**Work function, density of states near the Fermi level and maximum atomic spin moment for films that contain nickel**

The table gives work function, density of states near the Fermi level and maximum atomic spin moment for 8 films that contain nickel, calculated with PBE in VASP.

| crystal | crystal structure | film | work function (eV) | DOS within 0.2 eV of the Fermi level (states/eV per atom) | max. spin moment of an atom (μB) |
|---|---|---|---|---|---|
| Ni2Cu3(001) | Immm | 6.3 Å | 4.54 | 1.200 | 0.339 |
| Ni2H(11-20) | R-3m | 6.4 Å | 4.45 | 1.098 | 0.517 |
| GaNi3(111) | Cu3Au type | 6.2 Å | 4.79 | 1.081 | 0.348 |
| FeCoNi(100) | I4mm | 6.2 Å | 4.34 | 1.032 | 2.894 |
| Ni2Cu3Au(001) | – | 13 Å, Ni at the surface | 5.03 | 0.993 | 0.595 |
| Fe2CoNi(100) | Imm2 | 7.4 Å | 4.21 | 0.923 | 2.910 |
| Fe2NiO3(001) | I4/mmm | 19.5 Å | 4.02 | 0.696 | 3.668 |
| Mn4Al6Co5Ni5(110) | – | 10 Å, Mn at the surface | 4.73 | 0.646 | 3.467 |

- At the top of the range in density of states near the Fermi level stands Ni2Cu3(001), with 1.200 states/eV per atom. At the bottom stands Mn4Al6Co5Ni5(110), with 0.646 states/eV per atom.
- Crystals with a higher density of states near the Fermi level mostly have a smaller maximum atomic spin moment.
- Ni2H(11-20) and GaNi3(111) are an exception. The density of states near the Fermi level of Ni2H(11-20), 1.098 states/eV per atom, exceeds that of GaNi3(111), 1.081 states/eV per atom, yet the maximum atomic spin moment of Ni2H(11-20) is larger: 0.517 μB against 0.348 μB.